Table: defect formation energy and gap between filled and empty levels, point defects in crystals that contain cadmium

For each of 16 point defects in crystals that contain cadmium, the defect formation energy and gap between filled and empty levels were calculated with r2SCAN, using VASP 6.6.1, and are entered in the table.

| crystal | crystal structure | defect | defect formation energy (eV) | gap between filled and empty levels (eV) |
|---|---|---|---|---|
| MgCdSn2O6 | R3 | Cu interstitial, cell of 41 atoms | 3.666 | 0.000 |
| Zn2CdSeS2 | I-4m2 | Cu interstitial, cell of 31 atoms | 2.653 | 0.000 |
| Sc2CdO4 | spinel | Sc-on-Cd antisite, cell of 28 atoms | -3.414 | 0.000 |
| CdAg2GeTe4 | I-4 | Ag vacancy (site 1 of 2), cell of 31 atoms | 0.658 | 0.000 |
| CdTe | wurtzite | Cd vacancy, cell of 35 atoms | 2.946 | 0.000 |
| ZnCdTe2 | Cm | Zn vacancy (site 1 of 2), cell of 31 atoms | 2.724 | 0.000 |
| Cd2GeSnO6 | R3 | Sn vacancy, cell of 39 atoms | 10.402 | 0.000 |
| CdHg2Se3 | P3m1 | Hg-on-Se antisite (next to 4 Hg), cell of 24 atoms | 1.781 | 0.142 |
| Cd4SiGeO8 | P2/m | O vacancy (next to 1 Si), cell of 27 atoms | 4.311 | 0.191 |
| Cd6TeSe3S2 | Pm | S-on-Se antisite (site 3 of 3), cell of 24 atoms | -0.059 | 0.778 |
| Zn2CdHg3Se3S3 | P31m | S vacancy (next to 1 Cd and 3 Hg), cell of 35 atoms | 1.660 | 1.044 |
| Cd2TeSe | C222 | Se vacancy (site 2 of 2), cell of 23 atoms | 3.109 | 1.253 |
| Cd3Se2S | Cm | S vacancy (site 1 of 2), cell of 35 atoms | 3.033 | 1.700 |
| Zn7CdS8 | P3m1 | S vacancy (site 8 of 8), cell of 47 atoms | 3.600 | 1.873 |
| CdZnS2 | P-4m2 | S vacancy, cell of 31 atoms | 2.990 | 2.041 |
| MgCdS2 | P3m1 | Cd-on-Mg antisite, cell of 36 atoms | 1.710 | 2.428 |

Range of defect formation energy: from -3.414 eV for the Sc-on-Cd antisite in Sc2CdO4 up to 10.402 eV for the Sn vacancy in Cd2GeSnO6. No clear trend links the gap between filled and empty levels to the defect formation energy here. Similar defect formation energy, different gap between filled and empty levels: the Cu interstitial in MgCdSn2O6 has 3.666 eV and 0.000 eV, the S vacancy in Zn7CdS8 has 3.600 eV and 1.873 eV.

All defects here are neutral, and their energies are for exchange of atoms with the pure elements.